For 8 films with (010) faces the table gives mean nearest-neighbour distance, band gap and ionisation energy, each value calculated at the r2SCAN+D3(BJ) level with the unnamed plane-wave code.

| crystal | crystal structure | film | mean nearest-neighbour distance (Å) | band gap (eV) | ionisation energy (eV) |
|---|---|---|---|---|---|
| YTaO4(010) | P2/c | 11.1 Å | 1.953 | 4.709 | 7.9 |
| NbAlO4(010) | Pbcn | 5.6 Å | 1.793 | 4.349 | 7.8 |
| Al2GaAsP2(010) | Imm2 | 9.8 Å | 2.354 | 1.165 | 5.6 |
| SrAgBiSe3(010) | P2_1/m | 8.4 Å | 2.724 | 1.634 | 5.4 |
| AlGaInAs3(010) | Imm2 | 8.3 Å | 2.467 | 1.289 | 5.2 |
| BaSe2(010) | C2/c | 9.6 Å | 2.676 | 1.194 | 4.4 |
| Lu3InN4(010) | C2/m | 6.7 Å | 2.169 | 0.922 | 3.8 |
| Sc4AlGaN6(010) | C2/m | 13.8 Å | 2.098 | 0.945 | 3.4 |

Of all the crystals here, the ionisation energy is highest for YTaO4(010) (7.9 eV) and lowest for Sc4AlGaN6(010) (3.4 eV). There is a tendency here: where the ionisation energy is higher, the band gap is usually larger too. An exception is Al2GaAsP2(010): its ionisation energy is higher than that of AlGaInAs3(010) (5.6 eV against 5.2 eV), yet its band gap is smaller (1.165 eV against 1.289 eV).